Using VASP at the PBEsol level, the densities were computed for 16 crystals with the half-Heusler structure, and the table below reports them. Unlike the other columns, the mean atomic mass comes from the formula of each crystal rather than from the calculations.

```
crystal  mean atomic mass (u)  density (g/cm³)
TmNiP                   86.20             8.57
LiGaAu                  91.21             8.38
MgAgSb                  84.64             6.22
CuSiC                   34.55             4.90
ScCuSn                  75.74             6.49
ZnAgP                   68.07             6.59
TaIrSi                 133.75            12.99
DyNiSb                 114.32             9.23
ZrNiGe                  74.18             7.49
GaCdPt                 125.74            10.78
InNiSb                  98.42             8.28
NbFeBi                 119.24            10.96
CoSiC                   33.01             5.39
NiGeC                   47.78             6.87
CuPtIr                 150.28            16.47
LiCdAs                  64.76             5.31
```

- Looking at the density column, CuPtIr stands at the top with 16.47 g/cm³, whereas CuSiC, at 4.90 g/cm³, has the lowest density of the table.
- Comparing the columns shows that a higher density mostly accompanies a higher mean atomic mass, even if the pattern has exceptions.
- The comparison between MgAgSb and NiGeC departs from this pattern, since MgAgSb has the higher mean atomic mass, 84.64 u against 47.78 u, while its density is lower, 6.22 g/cm³ against 6.87 g/cm³.
- That MgAgSb is less dense than NiGeC while having the heavier atoms is explained entirely by the space per atom. In MgAgSb it is 22.6 Å³, in NiGeC it is 11.5 Å³, and density is the mean atomic mass over the volume per atom.
- The 3 crystals that contain carbon have a mean density of 5.72 g/cm³, while the remaining crystals average 9.06 g/cm³.